Calculated lattice parameter a and bulk modulus of crystals of space group P-4m2 that contain sulfur

Listed below are 6 crystals of space group P-4m2 that contain sulfur with their lattice parameter a and bulk modulus. The values were calculated in UPET 0.3.1 at the PET-MAD-S 1.6+D3(BJ) level.

\begin{tabular}{lrr}
\hline
crystal & a (Å) & bulk modulus (GPa) \\
\hline
Mg2SeS & 4.09 & 53.4 \\
ZnHgS2 & 3.94 & 67.3 \\
MgHgS2 & 4.11 & 58.9 \\
Hg2SeS & 4.27 & 52.6 \\
Zn2SeS & 3.89 & 70.2 \\
Cd2SeS & 4.22 & 56.6 \\
\hline
\end{tabular}

The calculated bulk modulus was highest for Zn2SeS (70.2 GPa) and lowest for Hg2SeS (52.6 GPa). Crystals with a larger lattice parameter a mostly had a lower bulk modulus.

The tendency did not hold for MgHgS2 and Mg2SeS. MgHgS2 had a lattice parameter a of 4.11 Å and a bulk modulus of 58.9 GPa, while Mg2SeS had 4.09 Å and 53.4 GPa, so the larger lattice parameter a came with the higher bulk modulus. The series Zn2SeS 70.2 GPa, Cd2SeS 56.6 GPa, Hg2SeS 52.6 GPa differed in one element only, taken from successive rows of one group. Each step down gave a lower bulk modulus.